Change in volume per atom and distance to the site's neighbours computed for point defects in crystals that contain indium

For 15 point defects in crystals that contain indium we calculated the change in volume per atom and distance to the site's neighbours with CHGNet 0.3.0+D3(BJ), using the chgnet package, and the results are collected in the table below.

| crystal | crystal structure | defect | change in volume (%) | mean distance to neighbours (Å) |
|---|---|---|---|---|
| Ga3InO6 | Cm | 11.1% Pb | 4.154 | 2.1645 |
| ScAl2InO6 | R3 | W-doped, cell of 40 atoms | 0.441 | 2.1554 |
| In2Si2O7 | C2/m | Ge-doped, cell of 33 atoms | 1.501 | 1.7473 |
| GaInSeS | P3m1 | 25% As | 1.386 | 2.6868 |
| GaIn3Se4 | P3m1 | Sn-doped, cell of 32 atoms | 1.352 | 2.7550 |
| AlInO3 | R3m | 16.7% N | 1.205 | 1.9455 |
| Ga2In2Se3S | P3m1 | 12.5% Pb | 1.101 | 2.7187 |
| Ga3InSe3S | P3m1 | Sn-doped, cell of 32 atoms | -0.115 | 2.6540 |
| GaInSe2 | P6_3mc | 25% P, −1.5% biaxial strain in the (0001) plane | -2.655 | 2.3641 |
| In2AsP | P-4m2 | C-doped, cell of 32 atoms | -2.732 | 2.1838 |
| GaIn3As4 | P-43m | Ge-doped, cell of 32 atoms | 0.122 | 2.4655 |
| LiInO2 | P4/nmm | 25% Mn, +1.5% biaxial strain in the (001) plane | 2.308 | 2.0458 |
| InSe | P6_3/mmc | Cd-doped, −4.5% biaxial strain in the (0001) plane, cell of 32 atoms | -0.026 | 2.6878 |
| Sc2Al2InN5 | C2/m | S-doped, cell of 30 atoms | 4.930 | 2.4583 |
| GaIn2P3 | Imm2 | Sn-doped, cell of 30 atoms | 0.218 | 2.5556 |

No consistent trend links the change in volume per atom to the distance to the site's neighbours in these data. Averaged over the 5 crystals that contain oxygen, the distance to the site's neighbours is 2.0117 Å, whereas the remaining crystals average 2.5530 Å. The distance to the site's neighbours is largest for Sn-doped GaIn3Se4 (2.7550 Å) and smallest for Ge-doped In2Si2O7 (1.7473 Å).